For this table we calculated the lattice parameter a and density of states near the Fermi level of 13 crystals of space group P3m1 that contain nitrogen, using rev-vdW-DF2 as implemented in Quantum ESPRESSO.

```
crystal      a (Å)  DOS within 0.2 eV of the Fermi level (states/eV per atom)
GaBAsN      2.6565                                                        0.2
Al2B2AsN3   2.7719                                                        0.1
GaBSbN      2.7773                                                        0.3
AlGaB2N4    2.8302                                                        0.2
AlInB2N4    2.9069                                                        0.1
ScBN2       2.9362                                                        0.1
InBN2       2.9731                                                        0.6
InBSbN      3.1189                                                        0.3
AlGa2SbN2   3.1565                                                        0.2
CdSiNCl     3.1617                                                        0.3
Ga2InSbN2   3.3150                                                        0.2
Al2In2AsN3  3.5231                                                        0.1
SiSnSbN     3.7887                                                        0.1
```

The largest lattice parameter a in this set belongs to SiSnSbN (3.7887 Å). The smallest belongs to GaBAsN (2.6565 Å). If you compare lattice parameter a with density of states near the Fermi level row by row, no consistent trend shows up. The 8 crystals that contain boron have a mean lattice parameter a of 2.8714 Å. The others average 3.3890 Å.